This table gives the minimum optical phonon frequency, density and maximum zone-centre phonon frequency without LO shift of 10 crystals that contain lithium as calculated with PET-OMat-S in UPET.

```json
[
  {"crystal": "Li2LuInI6 (Fm-3m)", "min. optical phonon at Γ (cm⁻¹)": -144, "density (g/cm³)": 3.610, "max. phonon at Γ, no LO shift (cm⁻¹)": 126.5},
  {"crystal": "LiIn2H6 (P321)", "min. optical phonon at Γ (cm⁻¹)": -134, "density (g/cm³)": 3.733, "max. phonon at Γ, no LO shift (cm⁻¹)": 1101.3},
  {"crystal": "Li2GaInI6 (Fm-3m)", "min. optical phonon at Γ (cm⁻¹)": -129, "density (g/cm³)": 3.785, "max. phonon at Γ, no LO shift (cm⁻¹)": 124.8},
  {"crystal": "Li3AuSe2 (Cmme)", "min. optical phonon at Γ (cm⁻¹)": -125, "density (g/cm³)": 3.974, "max. phonon at Γ, no LO shift (cm⁻¹)": 510.1},
  {"crystal": "LiLa2ZnIn2 (P-6m2)", "min. optical phonon at Γ (cm⁻¹)": -60, "density (g/cm³)": 6.024, "max. phonon at Γ, no LO shift (cm⁻¹)": 353.1},
  {"crystal": "K3Na3Li6As4 (Cm)", "min. optical phonon at Γ (cm⁻¹)": 38, "density (g/cm³)": 1.992, "max. phonon at Γ, no LO shift (cm⁻¹)": 526.3},
  {"crystal": "BaCaLi2Bi2 (P-3m1)", "min. optical phonon at Γ (cm⁻¹)": 58, "density (g/cm³)": 5.644, "max. phonon at Γ, no LO shift (cm⁻¹)": 329.2},
  {"crystal": "BaCaLi2Sb2 (P-3m1)", "min. optical phonon at Γ (cm⁻¹)": 68, "density (g/cm³)": 4.265, "max. phonon at Γ, no LO shift (cm⁻¹)": 346.6},
  {"crystal": "Li2MnCl4 (Cmmm)", "min. optical phonon at Γ (cm⁻¹)": 86, "density (g/cm³)": 2.462, "max. phonon at Γ, no LO shift (cm⁻¹)": 327.7},
  {"crystal": "Li2VMn3O8 (C2/m)", "min. optical phonon at Γ (cm⁻¹)": 142, "density (g/cm³)": 3.962, "max. phonon at Γ, no LO shift (cm⁻¹)": 647.6}
]
```

- The minimum optical phonon frequency spans from -144 cm⁻¹ for Li2LuInI6 to 142 cm⁻¹ for Li2VMn3O8.
- In these data the minimum optical phonon frequency does not follow the maximum zone-centre phonon frequency without LO shift in any evident way.
- Close agreement in maximum zone-centre phonon frequency without LO shift between LiLa2ZnIn2 and BaCaLi2Sb2, at 353.1 cm⁻¹ and 346.6 cm⁻¹, is not matched in minimum optical phonon frequency, which comes to -60 cm⁻¹ and 68 cm⁻¹ respectively.
- For the 4 crystals that contain indium, the minimum optical phonon frequency averages -117 cm⁻¹. The others average 44 cm⁻¹.

A remark on reading the table: imaginary phonon frequencies are written as negative numbers. If one occurs, the structure cannot be stable in this form.